**Results for sheets that contain selenium: work function and maximum atomic spin moment**

The table lists the work function and maximum atomic spin moment of 6 sheets that contain selenium, calculated with rVV10 in the unnamed plane-wave code.

```json
[
  {"crystal": "VCr2Te4Se2", "form": "single layer", "work function (eV)": 5.12, "max. spin moment of an atom (μB)": 2.493},
  {"crystal": "MnPSe3", "form": "2 layers", "work function (eV)": 5.03, "max. spin moment of an atom (μB)": 4.239},
  {"crystal": "CrSe2", "form": "turned 180°, Se over Cr", "work function (eV)": 5.71, "max. spin moment of an atom (μB)": 2.368},
  {"crystal": "ZrHfV2Se8", "form": "2 layers", "work function (eV)": 5.61, "max. spin moment of an atom (μB)": 1.246},
  {"crystal": "VCrP2Se8", "form": "2 layers", "work function (eV)": 5.16, "max. spin moment of an atom (μB)": 2.700},
  {"crystal": "Nb3ReSe8", "form": "2 layers", "work function (eV)": 5.46, "max. spin moment of an atom (μB)": 0.377}
]
```

Of the crystals listed, MnPSe3 has the largest maximum atomic spin moment, at 4.239 μB, and Nb3ReSe8 the smallest, at 0.377 μB. On the whole, the work function is smaller where the maximum atomic spin moment is larger, although the tendency is not strict. An exception is seen for CrSe2 and Nb3ReSe8: CrSe2 has the larger maximum atomic spin moment of the two (2.368 μB against 0.377 μB), yet its work function is larger (5.71 eV against 5.46 eV).